The data set covers 6 films that contain oxygen. For each of them the table gives the mean nearest-neighbour distance and surface energy, calculated with MACE-MPA-0+D3(BJ) in MACE 0.3.16.

```
crystal	crystal structure	film	mean nearest-neighbour distance (Å)	surface energy (J/m²)
ZnO(110)	rock salt	7.7 Å	2.097	1.9
SnO2(100)	P4_2/mnm	7.2 Å	2.046	1.5
Sr4Bi2O(100)	I4/mmm	7.6 Å	2.848	0.8
ZrSiO4(110)	I4_1/amd	4.7 Å	1.739	1.5
RhAgO2(10-10)	P6_3/mmc	13.2 Å	2.046	1.2
GaSiO3(10-11)	P-31m	10.1 Å	1.775	1.2
```

The surface energy ranges from 0.8 J/m² for Sr4Bi2O(100) up to 1.9 J/m² for ZnO(110). The surface energy and the mean nearest-neighbour distance do not follow each other in any clear way here.